# Calculated density, volume per atom and maximum atomic spin moment of crystals of four elements

Calculations with PBE, performed in VASP, provide the density, volume per atom and maximum atomic spin moment of the 9 crystals of four elements shown below. The mean atomic mass is not a calculated result but follows directly from the chemical formula.

```
crystal	mean atomic mass (u)	density (g/cm³)	volume per atom (Å³)	max. spin moment of an atom (μB)
CrMoSiGe (P2_1)	62.2	7.30	14.1	1.4
ZrTi2NbO8 (C222)	34.0	4.38	12.9	0.2
ZrRuPb2O6 (R3m)	70.3	8.52	13.7	1.4
AlInCo2Cu2 (P3m1)	64.5	7.63	14.0	1.5
GdAgHgPt (F-43m)	165.2	12.95	21.2	6.8
FeNiPd2O4 (C2/m)	48.9	7.49	10.8	1.2
Ca3VBiO7 (I4mm)	41.0	4.73	14.4	0.9
Hf2TiVSe8 (Pm)	90.6	5.87	25.7	1.2
MnFe2Ni7Ru2 (Pmmm)	65.0	9.25	11.7	2.8
```

The highest density belongs to GdAgHgPt (12.95 g/cm³), the lowest to ZrTi2NbO8 (4.38 g/cm³). Crystals with a higher density generally have a larger maximum atomic spin moment as well. Compared with AlInCo2Cu2, ZrRuPb2O6 has a higher density (8.52 g/cm³ versus 7.63 g/cm³) but a smaller maximum atomic spin moment (1.4 μB versus 1.5 μB), contrary to the general pattern. Averaged over the 4 crystals that contain oxygen, the density is 6.28 g/cm³. The remaining crystals give a mean of 8.60 g/cm³.